## Calculated values of mean nearest-neighbour distance, minimum direct gap and surface energy for films with (10-10) faces that contain nitrogen

Using VASP with PBEsol, the mean nearest-neighbour distance, minimum direct gap and surface energy were calculated for 15 films with (10-10) faces that contain nitrogen, and the table below presents them side by side.

```
crystal               crystal structure    film  mean nearest-neighbour distance (Å)  minimum direct gap (eV)  surface energy (J/m²)
Sc2AlGa3N6(10-10)                  P31m   4.9 Å                                1.907                     1.67                    1.7
Al5GaN6(10-10)                     P31m  14.1 Å                                1.865                     2.95                    2.4
AlGa5N6(10-10)                     P31m  14.3 Å                                1.897                     2.10                    1.9
GaN(10-10)                     wurtzite   5.5 Å                                1.841                     1.96                    1.6
InN(10-10)                     wurtzite  12.2 Å                                2.110                     0.21                    1.4
Sc2InN3(10-10)                    P-3m1  11.1 Å                                2.122                     0.39                    2.9
ScAl2Ga3N6(10-10)                  P31m  14.5 Å                                1.895                     2.32                    2.1
ScAl3In2N6(10-10)                  P31m   9.8 Å                                1.915                     1.67                    1.5
AlIn5N6(10-10)                     P31m  10.4 Å                                2.022                     0.63                    1.5
Sc2Al3InN6(10-10)                  P31m   4.9 Å                                1.900                     1.62                    1.7
BN(10-10)                      wurtzite   6.6 Å                                1.418                     4.54                    0.4
Al2Ga3SbAs3N3(10-10)               P31m   5.1 Å                                2.076                     0.71                    0.4
Li3N(10-10)                      P6/mmm  12.5 Å                                2.005                     1.13                    0.6
AlN(10-10)                     P6_3/mmc  14.3 Å                                1.893                     1.88                    2.0
Al2GaB3N6(10-10)                   P31m   8.6 Å                                1.596                     2.61                    1.0
```

Crystals with a larger minimum direct gap tend to have a smaller mean nearest-neighbour distance, although this is a tendency rather than a strict rule. A counterexample is provided by AlGa5N6(10-10), whose minimum direct gap of 2.10 eV is larger than the 1.88 eV of AlN(10-10), while its mean nearest-neighbour distance (1.897 Å) is nevertheless larger than the 1.893 Å of AlN(10-10). A further exception is ScAl2Ga3N6(10-10): its minimum direct gap of 2.32 eV is larger than the 1.96 eV of GaN(10-10), yet its mean nearest-neighbour distance, 1.895 Å, is larger than that of GaN(10-10), 1.841 Å. The mean nearest-neighbour distance ranges from 1.418 Å for BN(10-10) up to 2.122 Å for Sc2InN3(10-10), so these two crystals mark the smallest and the largest mean nearest-neighbour distance in the table.